Below, 12 crystals of space group P1 that contain nitrogen are listed together with their lattice parameter b and lattice parameter a. All values were computed in SIESTA with LDA.

| crystal | b (Å) | a (Å) |
|---|---|---|
| Mg4SiGe2SnN8 | 5.523 | 5.18 |
| Ga6As3PN2 | 6.330 | 5.99 |
| GaIn5As4N2 | 6.830 | 6.81 |
| Ta3Nb3P2N4 | 5.751 | 4.26 |
| ScAl6GaN8 | 5.930 | 5.93 |
| YSc2GaN4 | 6.375 | 5.52 |
| Ga6AsP3N2 | 6.246 | 5.92 |
| Mg4Si2GeSnN8 | 5.467 | 5.14 |
| YSc2AlN4 | 6.322 | 5.48 |
| Ta3Nb3P4N2 | 5.931 | 4.48 |
| Y2ScAl5N8 | 6.079 | 5.27 |
| YScAl2N4 | 6.150 | 5.31 |

Lattice parameter b and lattice parameter a are positively correlated in this set: crystals whose lattice parameter b is larger mostly have a larger lattice parameter a. Compared with ScAl6GaN8, YSc2AlN4 combines a larger lattice parameter b (6.322 Å versus 5.930 Å) with a smaller lattice parameter a (5.48 Å versus 5.93 Å), contrary to the tendency stated above. Separating the 3 crystals that contain arsenic from the others gives mean lattice parameters a of 6.24 Å and 5.17 Å, respectively. No crystal in the table exceeds the lattice parameter a of GaIn5As4N2 (6.81 Å), and none falls below that of Ta3Nb3P2N4 (4.26 Å). A similar lattice parameter b does not imply a similar lattice parameter a: ScAl6GaN8 and Ta3Nb3P4N2 agree closely in lattice parameter b (5.930 Å and 5.931 Å), yet their lattice parameters a are 5.93 Å and 4.48 Å.